The following table summarises lattice parameter a, Debye temperature and Poisson's ratio for 10 crystals of space group Fmmm that contain silicon. The values were computed in the unnamed plane-wave code at the PBEsol level.

| crystal | a (Å) | elastic Debye temperature (K) | Poisson's ratio |
|---|---|---|---|
| TiMoSi | 4.96 | 574.2 | 0.2565 |
| NbMoSi | 5.02 | 502.6 | 0.2900 |
| HfMoSi | 5.08 | 429.1 | 0.2545 |
| ZrMoSi | 5.13 | 498.7 | 0.2507 |
| TaNbSi | 5.06 | 430.4 | 0.2786 |
| NbW2Si6 | 4.55 | 615.8 | 0.1859 |
| TaMoSi | 4.99 | 430.3 | 0.2938 |
| W2MoSi6 | 4.52 | 656.2 | 0.1642 |
| VW2Si6 | 4.49 | 637.7 | 0.1836 |
| HfTaSi | 5.11 | 399.6 | 0.2281 |

The lattice parameter a is largest for ZrMoSi, with 5.13 Å, and smallest for VW2Si6, with 4.49 Å. The lattice parameter a and the Debye temperature tend to move in opposite directions, a larger lattice parameter a usually being accompanied by a lower Debye temperature. One departure from this is found for ZrMoSi compared with HfMoSi. The lattice parameter a is larger for ZrMoSi (5.13 Å against 5.08 Å), but the Debye temperature is higher (498.7 K against 429.1 K). The 3 crystals that contain tungsten have a mean lattice parameter a of 4.52 Å, the others one of 5.05 Å. With one element moved down its group and the rest kept, the lattice parameter a varies without a consistent direction (TiMoSi 4.96 Å, ZrMoSi 5.13 Å, HfMoSi 5.08 Å).